The data set contains 13 films with (11-20) faces that contain tellurium. For each, the electron affinity, minimum direct gap, ionisation energy and surface energy were calculated with PBEsol, using VASP 6.6.1.

| crystal | crystal structure | film | electron affinity (eV) | minimum direct gap (eV) | ionisation energy (eV) | surface energy (J/m²) |
|---|---|---|---|---|---|---|
| Hg5Te2Se2S(11-20) | R3m | 8.8 Å | 4.54 | 0.609 | 5.1 | 0.136 |
| HgZnTe2(11-20) | R3m | 8.9 Å | 4.00 | 1.087 | 5.1 | 0.212 |
| CdSnTe2(11-20) | R-3m | 4.4 Å | 4.13 | 1.235 | 4.9 | 0.214 |
| SnPb4Te3S2(11-20) | R-3m | 4.4 Å | 3.54 | 1.242 | 4.8 | 0.235 |
| Zn2TeS(11-20) | R3m | 4.0 Å | 3.08 | 2.649 | 5.7 | 0.243 |
| AgInTe2(11-20) | R-3m | 4.2 Å | 3.63 | 1.804 | 5.4 | 0.259 |
| MgCd4Te2Se3(11-20) | R3m | 4.4 Å | 3.59 | 2.102 | 5.7 | 0.269 |
| Cd5TeSeS3(11-20) | R3m | 4.2 Å | 3.73 | 2.040 | 5.8 | 0.278 |
| Zn5Te4Se(11-20) | R3m | 8.5 Å | 3.52 | 1.749 | 5.3 | 0.314 |
| Mg2TeS(11-20) | P3m1 | 4.3 Å | 3.18 | 2.600 | 5.8 | 0.319 |
| SnPb4TeSe4(11-20) | R3m | 8.7 Å | 3.82 | 0.796 | 4.6 | 0.350 |
| CdPb3Te4(11-20) | R-3m | 11.2 Å | 4.10 | 0.686 | 4.7 | 0.379 |
| CdSiTeC(11-20) | P3m1 | 3.9 Å | 3.83 | 1.504 | 5.3 | 0.390 |

- Values of the minimum direct gap lie between 0.609 eV, for Hg5Te2Se2S(11-20), and 2.649 eV, for Zn2TeS(11-20).
- As a tendency, the minimum direct gap is larger for crystals whose ionisation energy is higher.
- The tendency does not hold for Hg5Te2Se2S(11-20) and SnPb4Te3S2(11-20). Although the ionisation energy of Hg5Te2Se2S(11-20) is higher (5.1 eV compared with 4.8 eV), its minimum direct gap, 0.609 eV, is smaller than that of SnPb4Te3S2(11-20), 1.242 eV.
- For the 3 crystals that contain lead, the minimum direct gap averages 0.908 eV. The other crystals average 1.738 eV.